# Surface energy and mean nearest-neighbour distance of films that contain germanium

Below are the surface energy and mean nearest-neighbour distance of 10 films that contain germanium. The values come from rigid-ion Morse calculations done in LAMMPS 22 Jul 2025, not from measurement.

| crystal | crystal structure | film | surface energy (J/m²) | mean nearest-neighbour distance (Å) |
|---|---|---|---|---|
| GeSnO4(001) | P2_1/c | 7.5 Å | 2.2 | 1.84 |
| Li2ZnGeO4(010) | C2/m | 7.3 Å | 1.8 | 1.88 |
| ZrGeO4(100) | I-4m2 | 5.7 Å | 1.8 | 1.85 |
| ZnGeO3(10-11) | R-3 | 16.5 Å | 1.9 | 1.84 |
| Al2SiGeO7(010) | Cm | 7.8 Å | 2.4 | 1.70 |
| MgGeO3(10-11) | R-3 | 8.2 Å | 1.9 | 1.82 |
| GeO2(100) | rutile | 11.1 Å | 2.1 | 1.83 |
| TiGeO4(100) | I-4m2 | 7.4 Å | 1.7 | 1.82 |
| SiGeO4(010) | P2_1/c | 6.6 Å | 1.9 | 1.68 |
| Li2GeO3(110) | Cmc2_1 | 4.8 Å | 0.9 | 1.77 |

Sorting by the surface energy does not put the mean nearest-neighbour distance in any recognisable order here. At the top of the range in mean nearest-neighbour distance sits Li2ZnGeO4(010) with 1.88 Å, and at the bottom SiGeO4(010) with 1.68 Å.